# Point defects in crystals that contain selenium: density of states near the Fermi level and distance to the site's neighbours

Listed are 10 point defects in crystals that contain selenium. For each, density of states near the Fermi level and distance to the site's neighbours were calculated with PBE+D3(BJ), using VASP 6.6.1.

| crystal | crystal structure | defect | DOS within 0.4 eV of the Fermi level (states/eV per atom) | mean distance to neighbours (Å) |
|---|---|---|---|---|
| TaSn2Se6 | P-3m1 | Sb-doped, cell of 36 atoms | 0.299 | 2.739 |
| Hf2TeSe3 | P-3m1 | 16.7% N | 0.392 | 2.156 |
| NbW3Se4S4 | P3m1 | 8.33% P | 0.224 | 2.439 |
| Pt4Te3Se5 | P3m1 | Cl-doped, cell of 36 atoms | 0.346 | 2.600 |
| PtSnSe3S | P3m1 | As-doped, cell of 24 atoms | 0.198 | 2.697 |
| TaNbSe2S2 | P3m1 | 12.5% As | 0.644 | 2.554 |
| Pt4Te4Se3S | P3m1 | 8.33% As | 0.345 | 2.535 |
| VMoSe2S2 | P3m1 | Sb-doped, cell of 24 atoms | 0.472 | 2.787 |
| HfSnTeSe3 | P3m1 | 3.7% Cl | 0.190 | 2.820 |
| V2TeSeS2 | P3m1 | 25% Sc | 0.545 | 2.774 |

Distance to the site's neighbours: maximum 2.820 Å for HfSnTeSe3 with 3.7% Cl, minimum 2.156 Å for Hf2TeSe3 with 16.7% N. Density of states near the Fermi level and distance to the site's neighbours show no clear relation in this table. Crystals that contain tin (3 entries) have a mean distance to the site's neighbours of 2.752 Å, the others one of 2.549 Å.